## Crystals of space group P6_3/mmc: calculated density of states near the Fermi level and Fermi velocity

We calculate the density of states near the Fermi level and Fermi velocity of 6 crystals of space group P6_3/mmc with LAK, using VASP, and collect the results in the table below. You do not need a calculation for the mean atomic mass, since the formula already gives it.

```
crystal	DOS within 0.2 eV of the Fermi level (states/eV per atom)	mean atomic mass (u)	mean Fermi velocity (×10⁵ m/s)
VC	0.664	31.48	3.79
AlC	0.516	19.50	5.23
NbC	0.441	52.46	6.06
PdSb	0.680	114.09	6.48
TaC	0.401	96.48	6.62
Al	0.352	26.98	14.00
```

The density of states near the Fermi level and the Fermi velocity mostly move in opposite directions: where the density of states near the Fermi level is higher, the Fermi velocity is usually lower. PdSb does not fit this tendency: its density of states near the Fermi level is higher than that of AlC (0.680 states/eV per atom against 0.516 states/eV per atom), yet its Fermi velocity is higher, 6.48 ×10⁵ m/s against 5.23 ×10⁵ m/s. Go down the group in VC 0.664 states/eV per atom, NbC 0.441 states/eV per atom, TaC 0.401 states/eV per atom, and the density of states near the Fermi level decreases each time. The density of states near the Fermi level is highest for PdSb, at 0.680 states/eV per atom, and lowest for Al, at 0.352 states/eV per atom.